## Data on crystals of space group Pm-3n: volume per atom and density

Listed here are 9 crystals of space group Pm-3n together with their volume per atom and density, which were computed with LDA using VASP. The column of mean atomic masses is taken from the formulas and does not come from the calculations.

```
crystal	volume per atom (Å³)	density (g/cm³)	mean atomic mass (u)
B	6.0	3.02	10.8
MgO	13.9	2.41	20.2
Zn	13.8	7.90	65.4
Ta3Au	17.0	18.07	185.0
Sc	23.3	3.21	45.0
Nb3Sn	17.8	9.27	99.4
Fe	10.0	9.31	55.8
W	15.8	19.38	183.8
Ta	17.7	16.95	180.9
```

There is a general tendency for the mean atomic mass to be higher in crystals whose density is higher. This is not without exceptions. B, whose density of 3.02 g/cm³ is higher than that of MgO (2.41 g/cm³), has a mean atomic mass of 10.8 u, which is lower than the 20.2 u of MgO.

The lower density of MgO compared with B, despite its heavier atoms, follows from the space those atoms occupy: the volume per atom is 13.9 Å³ for MgO and 6.0 Å³ for B. Since density is mean atomic mass over volume per atom, the extra room outweighs the extra mass. Among the entries, W has the highest density at 19.38 g/cm³, while MgO has the lowest, at 2.41 g/cm³.